## Computed transverse speed of sound, longitudinal speed of sound and formation energy for crystals that contain oxygen

The table lists the transverse speed of sound, longitudinal speed of sound and formation energy of 17 crystals that contain oxygen, calculated with MACE-MPA-0 in MACE.

| crystal | transverse speed of sound (km/s) | longitudinal speed of sound (km/s) | formation energy (eV/atom) |
|---|---|---|---|
| HfTiPb2O6 (Fm-3m) | 2.2 | 5.019 | −2.57 |
| MgZnCdO3 (Imm2) | 2.5 | 5.388 | −1.81 |
| La2TaNbO8 (C2) | 2.6 | 5.083 | −3.36 |
| LaYTa2O8 (P2) | 2.8 | 5.259 | −3.42 |
| Th2SiGeO8 (I-4m2) | 2.9 | 5.837 | −3.25 |
| MgZnGeO4 (I2_12_12_1) | 3.0 | 6.024 | −2.08 |
| BaSrAs4O12 (P2/m) | 3.3 | 5.966 | −1.92 |
| ScGaIn2O6 (P-6m2) | 3.3 | 6.388 | −2.27 |
| Ba2Sc4ZrNbO12 (Pm) | 3.3 | 6.486 | −3.24 |
| BaSr2Ti3O9 (P3m1) | 3.4 | 6.181 | −3.27 |
| Ba3SrHf4O12 (Im-3m) | 3.4 | 5.990 | −3.52 |
| Mg2Zn2SiSnO8 (Imm2) | 3.4 | 6.879 | −2.21 |
| TaNbP2O10 (P4mm) | 3.6 | 6.201 | −2.68 |
| Ca4AsPO (I4mm) | 3.6 | 6.057 | −1.73 |
| LaYAl2O6 (Imm2) | 4.3 | 7.564 | −3.44 |
| MgCO3 (R-3c) | 4.6 | 8.044 | −2.22 |
| SiGe3O8 (P2/m) | 5.1 | 8.639 | −2.02 |

- In this set, HfTiPb2O6 has the lowest longitudinal speed of sound, 5.019 km/s, and SiGe3O8 the highest, 8.639 km/s.
- In general, the longitudinal speed of sound is higher where the transverse speed of sound is higher.
- The tendency fails for Ca4AsPO and Ba2Sc4ZrNbO12. Although Ca4AsPO has the higher transverse speed of sound, 3.6 km/s against 3.3 km/s, its longitudinal speed of sound of 6.057 km/s is lower than the 6.486 km/s of Ba2Sc4ZrNbO12.
- Crystals that contain silicon, 3 in this table, reach a mean longitudinal speed of sound of 7.118 km/s. The remaining crystals have a mean of 6.118 km/s.